Calculated minimum direct gaps for crystals that contain oxygen

For 14 crystals that contain oxygen, the minimum direct gaps were calculated with LAK using VASP. The values are given below. The crystal structures had been relaxed beforehand with PBEsol, a different method from the one used here. Unlike the other columns, the mean atomic mass is taken from the formula rather than from the calculations. Calculations of this type do not establish that the crystals can be made, and a number of them exist only on paper.

| crystal | structure | minimum direct gap (eV) | mean atomic mass (u) |
|---|---|---|---|
| TaAlO4 | C2/m | 5.160 | 45.32 |
| ScBO3 | R-3c | 5.095 | 20.75 |
| HfSiO4 | P2 | 4.965 | 45.10 |
| Mg4ZrHfO8 | C2/m | 4.772 | 35.35 |
| Ge2OF5 | C2/m | 4.617 | 32.03 |
| CsLiTa2O6 | Pmm2 | 4.276 | 59.77 |
| KNbO3 | Amm2 | 3.345 | 36.00 |
| P2O3 | Pccn | 2.715 | 21.99 |
| GaInO3 | R3 | 2.680 | 46.51 |
| HfGeO4 | P-4m2 | 2.006 | 52.52 |
| GaIn3Cd2O8 | R-3m | 1.823 | 54.79 |
| AuBiTe2O8 | P2 | 1.560 | 65.76 |
| Ba2VBiO6 | I4/m | 1.229 | 63.06 |
| KLiBi2O6 | R3 | 0.488 | 56.00 |

In terms of minimum direct gap, TaAlO4 comes out on top with 5.160 eV, and KLiBi2O6 at the bottom with 0.488 eV. Minimum direct gap and mean atomic mass run roughly against each other: the crystals with a larger minimum direct gap mostly have a lower mean atomic mass. Exceptions exist, such as TaAlO4 compared with P2O3. The minimum direct gap of TaAlO4 (5.160 eV) is larger than that of P2O3 (2.715 eV), but its mean atomic mass (45.32 u) is higher than 21.99 u. The 3 crystals that contain bismuth have a mean minimum direct gap of 1.092 eV. For the remaining crystals it is 3.769 eV. A pair with nearly identical minimum direct gap is P2O3 and GaInO3, at 2.715 eV and 2.680 eV. Their values of mean atomic mass, 21.99 u and 46.51 u, are quite different.